Table of minimum optical phonon frequency, shear modulus and volume per atom for 12 crystals of space group Imm2. The calculations were done in MACE 0.3.16 with MACE-MPA-0.

```
crystal,min. optical phonon at Γ (cm⁻¹),shear modulus (GPa),volume per atom (Å³)
Zn2CrTe3,48.55,14.88,30.64
AlGa6Sb7,35.03,25.47,29.83
Ti3Al8Mo,101.69,67.86,15.58
TaNbP2,122.38,122.32,15.48
HfTi3Si8,133.54,104.00,14.80
HfNb2VSi8,94.83,82.78,14.79
Al7CoW4,44.76,47.88,14.58
Al2GaAsN2,125.72,56.81,13.94
Zn6CdO7,47.07,36.56,12.98
Zn4CuO5,64.08,31.16,12.36
NbSi4C5,145.88,112.43,11.23
ZrTiCrN3,119.58,93.06,10.19
```

In most cases the crystal with the higher shear modulus also has the higher minimum optical phonon frequency. Not every pair follows it. For TaNbP2 the shear modulus is 122.32 GPa and for HfTi3Si8 it is 104.00 GPa, but the minimum optical phonon frequency of TaNbP2 (122.38 cm⁻¹) is lower than that of HfTi3Si8 (133.54 cm⁻¹). Among the crystals, 3 contain zinc. Their mean minimum optical phonon frequency is 53.23 cm⁻¹, against 102.60 cm⁻¹ for the remaining ones. The minimum optical phonon frequency runs from 35.03 cm⁻¹ for AlGa6Sb7 up to 145.88 cm⁻¹ for NbSi4C5.